The table lists 8 crystals of space group R-3m that contain silicon with their maximum zone-centre phonon frequency without LO shift, bulk modulus, elastic constant C13 and formation energy, calculated with PET-OMAD-S in UPET.

```json
[
  {"crystal": "SiPb3S8", "max. phonon at Γ, no LO shift (cm⁻¹)": 369.43, "bulk modulus (GPa)": 33, "C13 (GPa)": 25.5, "formation energy (eV/atom)": -0.15},
  {"crystal": "Si2B13", "max. phonon at Γ, no LO shift (cm⁻¹)": 1008.83, "bulk modulus (GPa)": 141, "C13 (GPa)": 10.5, "formation energy (eV/atom)": 0.26},
  {"crystal": "SiGe3S8", "max. phonon at Γ, no LO shift (cm⁻¹)": 435.47, "bulk modulus (GPa)": 61, "C13 (GPa)": 25.3, "formation energy (eV/atom)": -0.38},
  {"crystal": "Ti3SiS8", "max. phonon at Γ, no LO shift (cm⁻¹)": 399.51, "bulk modulus (GPa)": 52, "C13 (GPa)": 26.6, "formation energy (eV/atom)": -1.13},
  {"crystal": "MoSiN2", "max. phonon at Γ, no LO shift (cm⁻¹)": 696.42, "bulk modulus (GPa)": 313, "C13 (GPa)": 138.4, "formation energy (eV/atom)": -0.48},
  {"crystal": "Al4SiC2", "max. phonon at Γ, no LO shift (cm⁻¹)": 833.44, "bulk modulus (GPa)": 120, "C13 (GPa)": 80.2, "formation energy (eV/atom)": 0.02},
  {"crystal": "Ca2Mg3Si", "max. phonon at Γ, no LO shift (cm⁻¹)": 324.27, "bulk modulus (GPa)": 36, "C13 (GPa)": 22.4, "formation energy (eV/atom)": -0.15},
  {"crystal": "SiSn3S8", "max. phonon at Γ, no LO shift (cm⁻¹)": 400.71, "bulk modulus (GPa)": 46, "C13 (GPa)": 24.9, "formation energy (eV/atom)": -0.47}
]
```

A tendency is seen for the bulk modulus to be higher in crystals whose maximum zone-centre phonon frequency without LO shift is higher. An exception is SiPb3S8: its maximum zone-centre phonon frequency without LO shift is higher than that of Ca2Mg3Si (369.43 cm⁻¹ against 324.27 cm⁻¹), yet its bulk modulus is lower (33 GPa against 36 GPa). In the series SiGe3S8 61 GPa, SiSn3S8 46 GPa, SiPb3S8 33 GPa, one element is replaced by the next one down its group, and the bulk modulus falls at each step.